# Calculated maximum atomic spin moment and maximum gap near the Fermi level of point defects in crystals that contain oxygen

The table lists the maximum atomic spin moment and maximum gap near the Fermi level of 15 point defects in crystals that contain oxygen, calculated with vdW-DF in SIESTA 5.4.2. All structures used here had first been relaxed with r2SCAN.

\begin{tabular}{lrrrr}
\hline
crystal & crystal structure & defect & max. spin moment of an atom (μB) & max. gap near the Fermi level (eV) \\
\hline
TaInO4 & P2/c & Zn-doped, cell of 24 atoms & 0.11 & 3.7 \\
Sr3V2O8 & R-3m & Mo-doped, cell of 26 atoms & 0.59 & 3.6 \\
Mg14Ge5O24 & Pbam & Mg vacancy (site 6 of 6), cell of 85 atoms & 0.49 & 3.5 \\
Mg2TiGeO6 & R3 & Ga-doped, cell of 40 atoms & 0.11 & 3.3 \\
InBO3 & R-3c & In vacancy, cell of 39 atoms & 0.29 & 3.0 \\
KClO3 & R3m & Cl vacancy, cell of 44 atoms & 0.38 & 2.6 \\
MgZnO2 & Pm & Zn vacancy (site 2 of 3), cell of 23 atoms & 0.51 & 2.2 \\
CaMoO4 & I4\_1/a & 6.25\% N & 0.64 & 2.0 \\
CdSb2O6 & P-31m & Mo-doped, cell of 27 atoms & 0.64 & 1.9 \\
Mg3ZnO4 & Pm-3m & Cu-doped, cell of 32 atoms & 0.58 & 1.9 \\
Na2MoO4 & spinel & Mo vacancy, cell of 27 atoms & 1.45 & 1.8 \\
K3NbO8 & I-42m & N-doped, cell of 24 atoms & 0.68 & 1.5 \\
KLaTi2O6 & P4/mmm & N-doped, cell of 40 atoms & 0.67 & 1.4 \\
Sr2In2O5 & Ima2 & P-doped, cell of 36 atoms & 0.63 & 1.0 \\
In2Ge2O7 & Fd-3m & Ge vacancy, cell of 43 atoms & 0.56 & 0.9 \\
\hline
\end{tabular}

The maximum atomic spin moment and the maximum gap near the Fermi level mostly move in opposite directions: crystals with a larger maximum atomic spin moment usually show a smaller maximum gap near the Fermi level. The tendency does not hold for CaMoO4 with 6.25% N and the Ge vacancy in In2Ge2O7. Although CaMoO4 with 6.25% N has a larger maximum atomic spin moment (0.64 μB, compared with 0.56 μB), its maximum gap near the Fermi level is larger: 2.0 eV against 0.9 eV.

Likewise, Mo-doped Sr3V2O8 has the larger maximum atomic spin moment when compared with the Cl vacancy in KClO3 (0.59 μB against 0.38 μB), but the maximum gap near the Fermi level of Mo-doped Sr3V2O8, 3.6 eV, is larger than that of the Cl vacancy in KClO3, 2.6 eV. Although the maximum atomic spin moment of Mo-doped Sr3V2O8 (0.59 μB) is close to that of Cu-doped Mg3ZnO4 (0.58 μB), their maximum gaps near the Fermi level differ clearly, at 3.6 eV and 1.9 eV.